Using GPAW at the rSCAN level, the work function and density of states near the Fermi level were obtained for 6 films that contain aluminium. They are listed below. The geometries used here come from relaxations with PBE.

| crystal | crystal structure | film | work function (eV) | DOS within 0.2 eV of the Fermi level (states/eV per atom) |
|---|---|---|---|---|
| AlCu(11-20) | WC type | 9.8 Å | 4.1 | 0.28 |
| Zn2Al5(001) | C2/m | 8.3 Å | 4.3 | 0.33 |
| Ti3AlGaSn(001) | – | 14 Å, Sn at the surface | 4.4 | 0.77 |
| TaAl3(100) | I4/mmm | 9.7 Å | 4.5 | 0.41 |
| Ti3Al2Ga(001) | – | 14 Å, Al at the surface | 4.5 | 0.97 |
| Al2Pt(110) | antifluorite | 4.2 Å | 4.7 | 0.77 |

The extremes of work function are Al2Pt(110) with 4.7 eV and AlCu(11-20) with 4.1 eV. Crystals with a higher density of states near the Fermi level mostly have a larger work function as well. The tendency does not hold for Ti3AlGaSn(001) and TaAl3(100). Although Ti3AlGaSn(001) has the higher density of states near the Fermi level of the two (0.77 states/eV per atom, 0.41 states/eV per atom), its work function of 4.4 eV is smaller than the 4.5 eV of TaAl3(100).